### Substitution energy and distance to the site's neighbours in a set of point defects in crystals that contain scandium

For 16 point defects in crystals that contain scandium, the table lists the substitution energy and distance to the site's neighbours as computed with MACE-MPA-0. I ran all calculations in MACE.

```
crystal	crystal structure	defect	substitution energy (eV)	mean distance to neighbours (Å)
Sc2GeTe4	–	Hg-doped, sheet, cell of 28 atoms	2.3	3.391
Y3ScCu4	Im-3m	Ca-doped, cell of 32 atoms	0.1	3.168
ScNbCo2Sb2	R3m	Ti-doped, cell of 24 atoms	0.4	2.813
ScS	rock salt	Br-doped, cell of 32 atoms	2.0	2.792
ScTlS2	P6_3/mmc	Sn-doped, +1% biaxial strain in the (0001) plane, cell of 32 atoms	4.0	2.642
ScPtSb	half-Heusler	Fe-doped, cell of 24 atoms	2.5	2.640
Sc4C3	I-43d	As-doped, cell of 28 atoms	-1.0	2.531
Sc2InN3	Immm	S-doped, +2.4% biaxial strain in the (001) plane, cell of 30 atoms	0.7	2.491
ScGa2InN4	Pm	S-doped, cell of 32 atoms	0.2	2.462
YSc3AlN5	R3m	C-doped, cell of 30 atoms	3.7	2.342
Sc5AlN6	P2/m	O-doped, cell of 24 atoms	-3.3	2.270
Sc3In2N5	C2/m	Co-doped, cell of 30 atoms	0.8	2.263
Sc3Ga2InN6	Cm	C-doped, cell of 24 atoms	2.8	2.235
Sc2Al2InN5	R-3m	Zn-doped, cell of 40 atoms	2.9	2.214
ScIn3O6	R3	Sn-doped, cell of 30 atoms	0.3	2.135
Sc5InN6	P-3m1	Si-doped, cell of 48 atoms	-1.1	2.047
```

I find the highest substitution energy for Sn-doped ScTlS2 and the lowest for O-doped Sc5AlN6, at 4.0 eV and -3.3 eV respectively. No consistent trend links the substitution energy to the distance to the site's neighbours among these crystals. Here the defects carry no charge, and atoms removed or added are exchanged with the pure elements.